We calculated the density of states near the Fermi level and formation energy of 9 crystals that contain titanium with PW91, using GPAW, and the results are given below.

```json
[
  {"crystal": "HfTiC2 (P4/mmm)", "DOS within 0.2 eV of the Fermi level (states/eV per atom)": 0.146, "formation energy (eV/atom)": -0.8892},
  {"crystal": "TiTaC2 (P4/mmm)", "DOS within 0.2 eV of the Fermi level (states/eV per atom)": 0.303, "formation energy (eV/atom)": -0.8485},
  {"crystal": "TiNbC2 (P4/mmm)", "DOS within 0.2 eV of the Fermi level (states/eV per atom)": 0.326, "formation energy (eV/atom)": -0.8069},
  {"crystal": "TiAlNi2 (Heusler)", "DOS within 0.2 eV of the Fermi level (states/eV per atom)": 0.868, "formation energy (eV/atom)": -0.6328},
  {"crystal": "TiGa (P4/mmm)", "DOS within 0.2 eV of the Fermi level (states/eV per atom)": 0.730, "formation energy (eV/atom)": -0.4552},
  {"crystal": "TiAl3 (I4/mmm)", "DOS within 0.2 eV of the Fermi level (states/eV per atom)": 0.448, "formation energy (eV/atom)": -0.4017},
  {"crystal": "TiAl6W (P4/mmm)", "DOS within 0.2 eV of the Fermi level (states/eV per atom)": 0.350, "formation energy (eV/atom)": -0.2822},
  {"crystal": "TiTaCo6 (P-6m2)", "DOS within 0.2 eV of the Fermi level (states/eV per atom)": 1.180, "formation energy (eV/atom)": -0.2374},
  {"crystal": "TiZn2Ni (Heusler)", "DOS within 0.2 eV of the Fermi level (states/eV per atom)": 0.539, "formation energy (eV/atom)": -0.2219}
]
```

A higher density of states near the Fermi level tended to go with a higher formation energy. One exception was TiAlNi2: its density of states near the Fermi level was higher than that of TiAl6W (0.868 states/eV per atom against 0.350 states/eV per atom), yet its formation energy was lower (-0.6328 eV/atom against -0.2822 eV/atom). Across the table, the 3 crystals that contain carbon had a mean formation energy of -0.8482 eV/atom, and the others one of -0.3719 eV/atom. At the top of the range in formation energy stood TiZn2Ni with -0.2219 eV/atom, and at the bottom HfTiC2 with -0.8892 eV/atom.